Computed Poisson's ratio, shear modulus, formation energy and elastic constant C11, crystals of space group R-3m that contain ruthenium

Given: the Poisson's ratio, shear modulus, formation energy and elastic constant C11 of 9 crystals of space group R-3m that contain ruthenium, as calculated with MACE-MPA-0 in MACE.

| crystal | Poisson's ratio | shear modulus (GPa) | formation energy (eV/atom) | C11 (GPa) |
|---|---|---|---|---|
| NiRuGe4 | 0.3995 | 26.34 | −0.1340 | 150.3 |
| Co3Ru2Si10 | 0.4115 | 32.57 | −0.3949 | 225.1 |
| Ni3RuSi8 | 0.3950 | 35.67 | −0.3548 | 194.0 |
| CoNi2RuSi8 | 0.3921 | 39.11 | −0.3933 | 214.4 |
| Nb2NiRuSi2 | 0.3581 | 41.06 | −0.1373 | 169.9 |
| Al2RuB6 | 0.4028 | 48.95 | 0.0151 | 434.9 |
| Ta4CoRuMo2 | 0.3167 | 114.53 | −0.2663 | 427.0 |
| Co2RhRu | 0.2658 | 128.03 | 0.1461 | 454.2 |
| CoNiRu2 | 0.2758 | 128.35 | 0.1883 | 454.8 |

CoNiRu2 has the highest formation energy in the table, 0.1883 eV/atom. Co3Ru2Si10 has the lowest formation energy, −0.3949 eV/atom. Where the formation energy is higher, the shear modulus tends to be higher as well. NiRuGe4 breaks this tendency: its formation energy is higher than that of CoNi2RuSi8 (−0.1340 eV/atom against −0.3933 eV/atom), yet its shear modulus is lower (26.34 GPa against 39.11 GPa).